For 7 crystals of space group Pm we calculated the lattice parameter b and maximum zone-centre phonon frequency without LO shift with Stillinger-Weber in LAMMPS. The values are set out in the following table.

| crystal | b (Å) | max. phonon at Γ, no LO shift (cm⁻¹) |
|---|---|---|
| Cd4Hg4SeS7 | 4.1490 | 371 |
| Cd6TeSe3S2 | 4.2621 | 360 |
| Hg6TeSe3S2 | 4.2758 | 333 |
| Zn2Hg4Te3Se3 | 4.3164 | 295 |
| Zn5HgTe6 | 4.3531 | 275 |
| Cd2Hg2Te3S | 4.4690 | 329 |
| Cd3HgTe3S | 4.4736 | 325 |

The data suggest that the maximum zone-centre phonon frequency without LO shift is generally lower for crystals with a larger lattice parameter b. Cd2Hg2Te3S and Zn2Hg4Te3Se3 are an exception: the lattice parameter b of Cd2Hg2Te3S is larger (4.4690 Å against 4.3164 Å), but its maximum zone-centre phonon frequency without LO shift of 329 cm⁻¹ is higher than that of Zn2Hg4Te3Se3 (295 cm⁻¹). The comparison of Cd3HgTe3S with Zn5HgTe6 also runs counter to the pattern. The lattice parameter b is larger for Cd3HgTe3S (4.4736 Å against 4.3531 Å), whereas the maximum zone-centre phonon frequency without LO shift of Cd3HgTe3S is higher (325 cm⁻¹ against 275 cm⁻¹).